**Band gap, mean nearest-neighbour distance, formation energy and density for crystals that contain potassium**

Using PBE as implemented in Quantum ESPRESSO 7.5, the band gap, mean nearest-neighbour distance, formation energy and density were calculated for 6 crystals that contain potassium. The results are shown below.

| crystal | band gap (eV) | mean nearest-neighbour distance (Å) | formation energy (eV/atom) | density (g/cm³) |
|---|---|---|---|---|
| KScO2 (R-3m) | 3.67 | 2.31 | -2.757 | 3.450 |
| K5AuCS (R3m) | 0.00 | 2.77 | 0.006 | 2.380 |
| K2GeBr6 (P4/mnc) | 0.96 | 2.74 | -1.166 | 3.524 |
| KFe2As2 (I4/mmm) | 0.00 | 2.56 | -0.266 | 5.033 |
| K4Br3Cl (Pm-3m) | 4.46 | 3.31 | -1.875 | 2.459 |
| KCuHgI4 (P222) | 0.91 | 2.79 | -0.682 | 4.055 |

- In this set, no crystal has a formation energy above that of K5AuCS (0.006 eV/atom), and none has one below that of KScO2 (-2.757 eV/atom).
- Here the band gap and the formation energy tend to move in opposite directions.
- Not every pair follows this. Although K4Br3Cl has a larger band gap than KScO2 (4.46 eV against 3.67 eV), its formation energy is higher (-1.875 eV/atom against -2.757 eV/atom).

PBE usually gives volumes slightly larger than measured, and so densities slightly too low.